### Table of effective hole mass, volume per atom and effective electron mass for crystals of three elements

Calculated values of effective hole mass, volume per atom and effective electron mass are tabulated for 13 crystals of three elements. The method is revTPSS and the program VASP.

| crystal | structure | hole mass (mₑ) | volume per atom (Å³) | electron mass (mₑ) |
|---|---|---|---|---|
| TiSi3O8 | P2/m | 1.57 | 8.569 | 1.09 |
| Al3Sb2As | P3m1 | 0.21 | 27.263 | 0.12 |
| ZrTiO4 | I4_1md | 2.06 | 11.786 | 1.19 |
| InAlN2 | R3m | 0.23 | 13.091 | 0.09 |
| Cd2SeS | P-4m2 | 0.24 | 27.384 | 0.10 |
| InAlSb2 | P-4m2 | 0.11 | 32.109 | 0.05 |
| Mg4Te3Se | P-43m | 0.46 | 32.013 | 0.21 |
| Si3SnO8 | C2/m | 1.30 | 8.907 | 0.35 |
| CsAuBr3 | I4/mmm | 0.18 | 35.082 | 0.18 |
| Al2SbAs | R3m | 0.22 | 26.146 | 0.12 |
| NbCoSi | half-Heusler | 0.57 | 14.467 | 0.22 |
| Ge2SnO6 | C2/c | 2.62 | 13.261 | 0.32 |
| ZrSi3O8 | C2/m | 1.57 | 9.049 | 1.17 |

On the whole, the effective hole mass is smaller where the volume per atom is larger. The tendency does not hold for Ge2SnO6 and Si3SnO8. Although Ge2SnO6 has the larger volume per atom of the two (13.261 Å³, 8.907 Å³), its effective hole mass of 2.62 mₑ is larger than the 1.30 mₑ of Si3SnO8. Likewise, Mg4Te3Se and Al2SbAs do not follow the pattern. Mg4Te3Se has the larger volume per atom, 32.013 Å³ against 26.146 Å³. Its effective hole mass, however, is larger than the one obtained for Al2SbAs: 0.46 mₑ compared with 0.22 mₑ. Crystals that contain oxygen (5 of them) have an average volume per atom of 10.314 Å³, and the others one of 25.944 Å³.